**Overview of the calculated minimum direct gap and effective electron mass of crystals of space group Imm2**

For 6 crystals of space group Imm2, the minimum direct gap and effective electron mass were calculated with rSCAN using VASP, and the results are given in the table. The crystal structures had previously been relaxed with PBE.

```
crystal      minimum direct gap (eV)  electron mass (mₑ)
NaS2N                            1.0                1.63
Mg3ZnO4                          3.3                0.33
Si2SnC3                          1.5                0.29
Al3Ga2Sb4As                      0.8                0.16
Al3In2Sb4As                      0.7                0.06
AlGa2Sb2P                        0.5                0.06
```

A mean effective electron mass of 0.09 mₑ is obtained for the 3 crystals that contain antimony, and one of 0.75 mₑ for the rest. A broad positive relation between minimum direct gap and effective electron mass is seen: the crystals with a larger minimum direct gap mostly show a larger effective electron mass. Counter to the trend, Mg3ZnO4 shows an effective electron mass of 0.33 mₑ, which is smaller than the 1.63 mₑ found for NaS2N, even though Mg3ZnO4 has the larger minimum direct gap (3.3 eV against 1.0 eV).